The table gives the surface energy and band gap of 10 films with (010) faces, all of which I computed at the r2SCAN level using GPAW.

\begin{tabular}{lrrrr}
\hline
crystal & crystal structure & film & surface energy (J/m²) & band gap (eV) \\
\hline
Ag2PdO2(010) & Immm & 4.6 Å & 0.932 & 0.00 \\
NiSi(010) & Pmmn & 8.1 Å & 1.744 & 0.00 \\
PdPtSi2(010) & Pmc2\_1 & 6.0 Å & 1.988 & 0.00 \\
TaNbAs4(010) & Cm & 6.7 Å & 1.684 & 0.00 \\
TaNbP2(010) & Imm2 & 10.0 Å & 2.841 & 0.00 \\
TiIrSi2(010) & Pmc2\_1 & 13.9 Å & 1.620 & 0.00 \\
CoNiGe2(010) & Pmc2\_1 & 5.9 Å & 2.068 & 0.00 \\
Ge2BiSbTe5(010) & Cm & 9.1 Å & 0.200 & 0.20 \\
CdSb(010) & Pbca & 8.3 Å & 0.396 & 0.95 \\
Zn2SnO4(010) & Pbam & 14.6 Å & 0.614 & 1.96 \\
\hline
\end{tabular}

In terms of surface energy, TaNbP2(010) (2.841 J/m²) and Ge2BiSbTe5(010) (0.200 J/m²) mark the two ends of the set. Across the table, the band gap and the surface energy broadly move in opposite directions. Compare Zn2SnO4(010) and Ge2BiSbTe5(010). The band gap of Zn2SnO4(010) is larger (1.96 eV against 0.20 eV), but its surface energy is higher (0.614 J/m² against 0.200 J/m²), contrary to the tendency.